### Defect formation energy and density of states near the Fermi level of point defects in crystals that contain titanium

For 12 point defects in crystals that contain titanium, the defect formation energy and density of states near the Fermi level below were calculated with PBE+D3(BJ) in GPAW.

| crystal | crystal structure | defect | defect formation energy (eV) | DOS within 0.4 eV of the Fermi level (states/eV per atom) |
|---|---|---|---|---|
| ZrTiSe2S2 | P-3m1 | Zr vacancy, cell of 23 atoms | 8.8 | 0.51 |
| TiPtMo2S8 | P3m1 | Mo vacancy (site 2 of 2), cell of 35 atoms | 6.2 | 0.47 |
| TiTeS | P3m1 | Te-on-S antisite, cell of 27 atoms | 1.4 | 0.45 |
| TiPtSe4 | P-3m1 | Pt vacancy, cell of 23 atoms | 3.1 | 0.44 |
| HfTi4Se10 | P-3m1 | Ti vacancy (site 1 of 2), cell of 44 atoms | 5.9 | 0.41 |
| TiS2 | P-3m1 | Ti vacancy, cell of 26 atoms | 7.3 | 0.36 |
| TiSeS | P3m1 | Ti vacancy, cell of 26 atoms | 6.0 | 0.34 |
| TiWMo2Se8 | P-6m2 | Ti-on-Mo antisite, cell of 36 atoms | -0.4 | 0.33 |
| LiTi3S6 | P-3m1 | Li vacancy, cell of 39 atoms | 2.0 | 0.32 |
| TiSe2 | CdI2 type | O interstitial, cell of 28 atoms | -1.0 | 0.27 |
| ZrTiSe4 | P2/m | Ti-on-Zr antisite, cell of 24 atoms | 0.7 | 0.27 |
| TiMo3S8 | P-6m2 | S interstitial, cell of 37 atoms | 1.7 | 0.17 |

The highest density of states near the Fermi level belongs to the Zr vacancy in ZrTiSe2S2, the lowest to the S interstitial in TiMo3S8. Where the density of states near the Fermi level is higher, the defect formation energy is mostly higher as well. The Te-on-S antisite in TiTeS runs against this: its density of states near the Fermi level is higher than that of the Ti vacancy in TiSeS (0.45 states/eV per atom against 0.34 states/eV per atom), but its defect formation energy is lower (1.4 eV against 6.0 eV). Only neutral defects are considered, and atoms are exchanged with the pure elements in computing their energies.